The table below lists minimum direct gap and electronic permittivity for 7 crystals of two elements, all calculated with PBE+D3(BJ) in VASP 6.6.1. For the structures, we relied on a prior relaxation with PBE.

| crystal | structure | minimum direct gap (eV) | electronic relative permittivity |
|---|---|---|---|
| AlCl3 | P321 | 2.7 | 3.7 |
| AlCl3 | ReO3 type | 1.4 | 3.5 |
| InF3 | R-3c | 4.0 | 2.2 |
| AlCl3 | R-3c | 3.2 | 3.7 |
| AlF3 | R-3c | 7.5 | 1.9 |
| MgS | P3m1 | 3.4 | 4.0 |
| AlN | wurtzite | 4.0 | 4.5 |

Sorting the table by minimum direct gap does not bring the electronic permittivity into any clear order. A mean minimum direct gap of 2.4 eV holds for the 3 crystals that contain chlorine, while the rest average 4.7 eV.